## Table of Poisson's ratio and lattice parameter a for crystals of space group P-6m2

The table below gives the Poisson's ratio and lattice parameter a of 7 crystals of space group P-6m2, which I calculated with r2SCAN+D3(BJ) in the unnamed plane-wave code.

```
crystal	Poisson's ratio	a (Å)
HfMoS4	0.274	3.3465
NbMoS4	0.258	3.2511
TaMoS4	0.252	3.2469
Ga2SeS	0.242	3.6689
Ga2TeSe	0.232	3.9222
WMoS4	0.215	3.1680
WMoSe4	0.210	3.2990
```

- The Poisson's ratio ranges from 0.210 for WMoSe4 to 0.274 for HfMoS4.
- I see no clear relation between Poisson's ratio and lattice parameter a in this table.
- The 3 crystals that contain selenium have a mean Poisson's ratio of 0.228, against 0.250 for the others.